Crystals of four elements and their formation energy and maximum zone-centre phonon frequency without LO shift

The calculations cover 15 crystals of four elements. They were run with PET-MAD-S 1.6 in UPET. The table collects the resulting formation energy and maximum zone-centre phonon frequency without LO shift. Note the difference in origin: the mean atomic mass is set by the formula, while the other values are calculated.

| crystal | structure | formation energy (eV/atom) | max. phonon at Γ, no LO shift (cm⁻¹) | mean atomic mass (u) |
|---|---|---|---|---|
| K2MgCl2F2 | I4/mmm | -2.70 | 555.98 | 30.20 |
| YSc2AlN4 | I-4m2 | -1.77 | 631.52 | 32.73 |
| CaZr2PbS6 | Pmm2 | -1.57 | 412.32 | 62.21 |
| Ca3MgC4N8 | R-3m | -0.99 | 2006.95 | 19.04 |
| Hf2TaNbC4 | P4/mmm | -0.92 | 646.48 | 84.86 |
| BaSrMg4Bi4 | P-3m1 | -0.79 | 242.72 | 115.81 |
| PdPt3Si3Ge | Pm | -0.61 | 377.80 | 106.07 |
| Al4In2As5N | P3m1 | -0.46 | 711.26 | 60.52 |
| Ba2Au2CS | P-6m2 | -0.31 | 174.09 | 118.78 |
| Ga2InSbP2 | P3m1 | -0.26 | 348.36 | 73.00 |
| AlGa3In2Sb6 | Pmm2 | -0.23 | 315.53 | 99.70 |
| In2Sb2Te3Se3 | Imm2 | -0.20 | 159.26 | 109.29 |
| GaSbAsP | Pm | -0.03 | 346.19 | 74.34 |
| CuCSN | P6_3mc | 0.09 | 2004.60 | 30.41 |
| BaHg2TeC | P3m1 | 0.13 | 408.43 | 135.62 |

The highest maximum zone-centre phonon frequency without LO shift in the table is that of Ca3MgC4N8. The lowest is that of In2Sb2Te3Se3. Look at the maximum zone-centre phonon frequency without LO shift and the mean atomic mass side by side. Where the maximum zone-centre phonon frequency without LO shift is higher, the mean atomic mass is mostly lower. BaHg2TeC and AlGa3In2Sb6 do not fit the tendency. BaHg2TeC has a higher maximum zone-centre phonon frequency without LO shift (408.43 cm⁻¹, against 315.53 cm⁻¹ for AlGa3In2Sb6). Its mean atomic mass is higher all the same (135.62 u, against 99.70 u). We see the same break with Hf2TaNbC4 and CaZr2PbS6. For Hf2TaNbC4, the maximum zone-centre phonon frequency without LO shift is 646.48 cm⁻¹. For CaZr2PbS6, it is 412.32 cm⁻¹. So Hf2TaNbC4 has the higher maximum zone-centre phonon frequency without LO shift of the two. Still, its mean atomic mass is higher: 84.86 u for Hf2TaNbC4 and 62.21 u for CaZr2PbS6. Split the table into two groups. The 4 crystals that contain nitrogen average 1338.58 cm⁻¹ in maximum zone-centre phonon frequency without LO shift. The rest average 362.47 cm⁻¹.